**Table of lattice parameter b and lattice parameter a for crystals of space group P2/m that contain palladium**

The table lists the lattice parameter b and lattice parameter a of 13 crystals of space group P2/m that contain palladium. All values were calculated with PBEsol in Quantum ESPRESSO.

```
crystal       b (Å)  a (Å)
Ni7Pd         2.518  4.308
FeCoNiPd      2.607  4.341
CoNiPd2       2.648  4.469
FeNiPd2       2.677  4.497
FeNiPdPt      2.686  4.500
FeCoPd2       2.676  4.514
NiPdSe4       3.641  4.714
AuPd          2.817  4.860
Co2PdPbO4     2.913  4.870
NiPdTe2Se2    3.790  4.979
NiPdTe4       3.936  5.089
Cu2Au3Pd2Si3  2.840  5.822
Au3Pd2Si3Sb2  2.970  6.385
```

Where the lattice parameter a is larger, the lattice parameter b is usually larger too. Cu2Au3Pd2Si3 and NiPdSe4 go against this tendency. The lattice parameter a of Cu2Au3Pd2Si3 is larger, at 5.822 Å against 4.714 Å. Yet its lattice parameter b is smaller, at 2.840 Å against 3.641 Å.